Crystals that contain selenium compared by band gap and maximum zone-centre phonon frequency without LO shift

The table lists band gap and maximum zone-centre phonon frequency without LO shift for 6 crystals that contain selenium. All values were calculated with r2SCAN in GPAW 26.7.0.

| crystal | structure | band gap (eV) | max. phonon at Γ, no LO shift (cm⁻¹) |
|---|---|---|---|
| LaSe | rock salt | 0.0 | 179.85 |
| Pb3Se2S | P-3m1 | 0.6 | 202.11 |
| Mg3ZnSe4 | Pm-3m | 0.0 | 229.65 |
| ZnCdSe2 | P6_3mc | 1.2 | 233.02 |
| NaMg2AlSe4 | I-42m | 3.2 | 360.61 |
| Sc2BeP2Se | P-6m2 | 0.8 | 922.46 |

Sorting by band gap roughly sorts by maximum zone-centre phonon frequency without LO shift too. The crystals with a larger band gap mostly show a higher maximum zone-centre phonon frequency without LO shift. Compare Pb3Se2S with Mg3ZnSe4. The band gap of Pb3Se2S is larger, at 0.6 eV against 0.0 eV. The maximum zone-centre phonon frequency without LO shift of Pb3Se2S is lower, at 202.11 cm⁻¹ against 229.65 cm⁻¹. This breaks the trend.